Comparing outward shift of the neighbours, defect formation energy and maximum shift of a host atom across point defects in crystals that contain silicon

For 13 point defects in crystals that contain silicon, we worked out the outward shift of the neighbours, defect formation energy and maximum shift of a host atom. The method was PBEsol, and the program was GPAW. The table shows the values.

```
crystal     crystal structure                                                       defect  mean outward shift of neighbours (Å)  defect formation energy (eV)  max. shift of a host atom (Å)
Si5Ge3                   Pmm2                   Ge vacancy (site 3 of 3), cell of 31 atoms                                  -0.3                           3.3                           0.41
Si3Ge2                   Imm2           Si-on-Ge antisite (next to 4 Ge), cell of 30 atoms                                   0.0                           0.1                           0.04
Si7Ge5                   P3m1            Ge-on-Si antisite (site 1 of 7), cell of 36 atoms                                   0.0                           0.1                           0.04
TaSi4C5                  P3m1                          Si-on-Ta antisite, cell of 40 atoms                                  -0.2                          -0.5                           0.21
Si5Sn3                  P-43m         Si vacancy (next to 1 Si and 3 Sn), cell of 31 atoms                                  -0.3                           2.1                           0.35
ZrSi2Ge3N8               R-3m          N vacancy (next to 3 Ge and 1 Si), cell of 27 atoms                                   0.3                           2.9                           1.12
Si3GeSn2                 P3m1  Si-on-Sn antisite (next to 3 Ge and 1 Si), cell of 24 atoms                                  -0.2                          -0.1                           0.21
TaSiC2                 P6_3mc                          Ta-on-Si antisite, cell of 32 atoms                                   0.1                           0.4                           0.14
SiGe                       Cm                   Si vacancy (site 4 of 6), cell of 23 atoms                                  -0.1                           2.5                           0.35
Li15Si4                 I-43d                  Li vacancy (12-fold site), cell of 37 atoms                                  -0.1                           1.6                           0.16
HfSi2                    Cmcm  Hf-on-Si antisite (next to 6 Hf and 2 Si), cell of 30 atoms                                   0.0                           3.3                           0.22
Si3N4                   I-43d                           Si-on-N antisite, cell of 28 atoms                                   0.3                           5.7                           0.33
Si2GeC                   P3m1            Si-on-Ge antisite (site 1 of 2), cell of 32 atoms                                   0.0                          -0.3                           0.07
```

Crystals with a higher defect formation energy mostly have a larger maximum shift of a host atom as well. This is a trend, not a strict rule. Compare the Si-on-Ge antisite in Si3Ge2 with the Si-on-Ta antisite in TaSi4C5. The defect formation energy is higher for the Si-on-Ge antisite in Si3Ge2 (0.1 eV) than for the Si-on-Ta antisite in TaSi4C5 (-0.5 eV). But the maximum shift of a host atom of the Si-on-Ge antisite in Si3Ge2 (0.04 Å) is smaller than that of the Si-on-Ta antisite in TaSi4C5 (0.21 Å). The Si-on-N antisite in Si3N4 and the N vacancy in ZrSi2Ge3N8 are also an exception. The Si-on-N antisite in Si3N4 has the higher defect formation energy (5.7 eV against 2.9 eV), but its maximum shift of a host atom is smaller (0.33 Å against 1.12 Å).

We only look at neutral defects. Their energies refer to exchange of atoms with the pure elements.